The table below lists the maximum atomic spin moment and maximum gap near the Fermi level of 10 point defects in crystals that contain oxygen, all calculated with r2SCAN in VASP 6.6.1. All calculations start from structures relaxed earlier with PBE.

| crystal | crystal structure | defect | max. spin moment of an atom (μB) | max. gap near the Fermi level (eV) |
|---|---|---|---|---|
| Si2N2O | Cmc2_1 | Sb-doped, cell of 30 atoms | 0.22 | 2.189 |
| HfO2 | P2_1/c | 6.25% N | 0.49 | 3.103 |
| Li2AlGaO4 | C222_1 | Sn-doped, cell of 32 atoms | 0.22 | 2.950 |
| Ba2ScTaO6 | Amm2 | 16.7% P | 0.35 | 0.857 |
| MnAs2O6 | P-31m | As vacancy, cell of 26 atoms | 3.14 | 0.404 |
| ZrO2 | P2_1/c | 12.5% N | 0.52 | 2.306 |
| LiAsO3 | R-3 | 12.5% Sn | 0.09 | 3.574 |
| HfWO5 | Pmma | W vacancy, cell of 27 atoms | 0.96 | 0.489 |
| Hf2TiVO8 | Pm | V-on-Hf antisite (site 2 of 2), cell of 24 atoms | 0.99 | 2.019 |
| LaCuO2 | R-3m | 25% Zn | 0.13 | 2.044 |

On the whole, a larger maximum gap near the Fermi level goes with a smaller maximum atomic spin moment in this table. Compared with LaCuO2 with 25% Zn, HfO2 with 6.25% N has the larger maximum gap near the Fermi level (3.103 eV against 2.044 eV). Even so, its maximum atomic spin moment is larger: 0.49 μB against 0.13 μB. At one end of the range lies the As vacancy in MnAs2O6, with a maximum atomic spin moment of 3.14 μB. At the other lies LiAsO3 with 12.5% Sn, with 0.09 μB.